We ran MS2 calculations in VASP for 6 elemental crystals. The table shows the resulting transverse speed of sound, elastic constant C12 and elastic constant C11.

| crystal | transverse speed of sound (km/s) | C12 (GPa) | C11 (GPa) |
|---|---|---|---|
| W (bcc) | 2.88 | 214.77 | 555 |
| V (bcc) | 2.15 | 176.13 | 297 |
| Cu (fcc) | 2.74 | 172.60 | 239 |
| Au (fcc) | 1.13 | 171.27 | 198 |
| Mo (bcc) | 3.61 | 168.20 | 497 |
| Te (P3_121) | 1.73 | 5.36 | 36 |

The highest transverse speed of sound in the table belongs to Mo, at 3.61 km/s. The lowest belongs to Au, at 1.13 km/s. Where the transverse speed of sound is higher, the elastic constant C11 is usually higher too. Cu breaks the pattern when set beside V. Its transverse speed of sound is higher (2.74 km/s against 2.15 km/s). Its elastic constant C11, however, is lower (239 GPa against 297 GPa).